Density and density of states near the Fermi level across crystals of four elements

SIESTA 5.4.2 calculations at the vdW-DF-cx level gave the density and density of states near the Fermi level of the 12 crystals of four elements listed here.

| crystal | structure | density (g/cm³) | DOS within 0.2 eV of the Fermi level (states/eV per atom) |
|---|---|---|---|
| HfTa2SiC2 | P-3m1 | 12.224 | 0.590 |
| TiNi3Si3Ge | Pm | 5.913 | 0.567 |
| TiPd3Si3Ge | Pm | 7.126 | 0.499 |
| HfTi2MoSi4 | Pmm2 | 6.482 | 0.482 |
| VGaAs2I2 | Cm | 5.489 | 0.467 |
| CoPb2TeSe2 | P3m1 | 8.583 | 0.447 |
| In2Au3SnBi3 | P3m1 | 10.787 | 0.414 |
| LaYC2I2 | Cm | 5.427 | 0.301 |
| CoPt3Si3Ge | Pm | 11.397 | 0.288 |
| InCuAgIr | Pmmm | 12.736 | 0.275 |
| Ba2TiTaO6 | P4/mmm | 7.523 | 0.213 |
| ZnSn2SeS2 | Imm2 | 4.516 | 0.145 |

Across these entries, density and density of states near the Fermi level vary without a clear connection. HfTa2SiC2 has the highest density of states near the Fermi level in the table (0.590 states/eV per atom), and ZnSn2SeS2 has the lowest (0.145 states/eV per atom). The 5 crystals that contain silicon have a mean density of states near the Fermi level of 0.485 states/eV per atom, the others one of 0.323 states/eV per atom.